Listed below are the mean nearest-neighbour distance, bulk modulus, Poisson's ratio and longitudinal speed of sound of 9 crystals of space group P4/nmm, each of them calculated at the MACE-MPA-0 level with MACE 0.3.16.

| crystal | mean nearest-neighbour distance (Å) | bulk modulus (GPa) | Poisson's ratio | longitudinal speed of sound (km/s) |
|---|---|---|---|---|
| TiCrN2 | 2.0634 | 198.83 | 0.291 | 7.5 |
| CoRh | 2.5391 | 233.32 | 0.287 | 6.1 |
| NaZnP | 2.6685 | 45.89 | 0.282 | 4.7 |
| KSrZrNbO6 | 2.2020 | 153.38 | 0.281 | 7.4 |
| ZrSiO | 2.2878 | 211.92 | 0.277 | 8.0 |
| ZrNiGe2 | 2.5837 | 116.57 | 0.245 | 5.3 |
| BaIrGe | 2.7978 | 26.59 | 0.243 | 2.5 |
| ZrSiS | 2.6182 | 144.30 | 0.196 | 7.6 |
| ZrSiSe | 2.7082 | 95.10 | 0.169 | 5.9 |

The mean nearest-neighbour distance and the Poisson's ratio tend to run in opposite directions here: a larger mean nearest-neighbour distance usually goes together with a lower Poisson's ratio. The comparison between CoRh and KSrZrNbO6 does not fit this picture. The mean nearest-neighbour distance of CoRh is 2.5391 Å, larger than the 2.2020 Å of KSrZrNbO6, but the Poisson's ratio of CoRh is higher, at 0.287 compared with 0.281. A further exception is found for NaZnP and ZrSiO. Of the two, NaZnP has the larger mean nearest-neighbour distance (2.6685 Å against 2.2878 Å), yet its Poisson's ratio of 0.282 is higher than the 0.277 of ZrSiO. Averaging the Poisson's ratio separately gives 0.214 for the 3 crystals that contain silicon and 0.271 for the rest of the table. Within this set, TiCrN2 has the highest Poisson's ratio, at 0.291, whereas ZrSiSe has the lowest Poisson's ratio, at 0.169. Each step down the group in the series ZrSiO 0.277, ZrSiS 0.196, ZrSiSe 0.169 brings a decrease in the Poisson's ratio.